**Crystals that contain lead, calculated minimum direct gaps**

The table lists minimum direct gaps for 16 crystals that contain lead, calculated with LDA in FLEUR. Before the calculations, each structure was relaxed with r2SCAN. Mean atomic masses are taken from the formulas, not from the calculations.

```
crystal                     mean atomic mass (u)  minimum direct gap (eV)
Pb6Te5Se (P-3m1)                           163.3                    0.631
Pb2SbBr (P3m1)                             154.0                    0.635
Pb4Te2SeS (C2/m)                           149.4                    0.515
CsPbI3 (Cmcm)                              144.2                    2.284
Pb2TeS (R-3m)                              143.5                    0.522
CdPbS2 (P-4m2)                              95.9                    1.222
Pb2OF2 (Cmmm)                               93.7                    1.565
CsPbCl3 (cubic perovskite)                  89.3                    1.881
HfPbO3 (P4mm)                               86.7                    2.593
Ba2PbO4 (Pbam)                              78.0                    1.562
HfTiPb2O6 (P4/mmm)                          73.7                    1.623
BaZrHfPbO6 (I-4)                            71.0                    3.331
TiSnPb2O6 (Fm-3m)                           67.7                    2.575
PbTiO3 (P4mm)                               60.6                    2.722
BaTi2PbO6 (P4/mmm)                          53.6                    1.895
Si7PbC8 (F-43m)                             31.2                    1.567
```

The minimum direct gap is largest for BaZrHfPbO6, at 3.331 eV, and smallest for Pb4Te2SeS, at 0.515 eV. Crystals with a larger minimum direct gap mostly have a lower mean atomic mass. An exception: the minimum direct gap of CsPbI3 is larger than that of Ba2PbO4 (2.284 eV against 1.562 eV), whereas its mean atomic mass is higher (144.2 u against 78.0 u).

These results say nothing about whether each crystal can be made, and some of them exist only as calculated structures.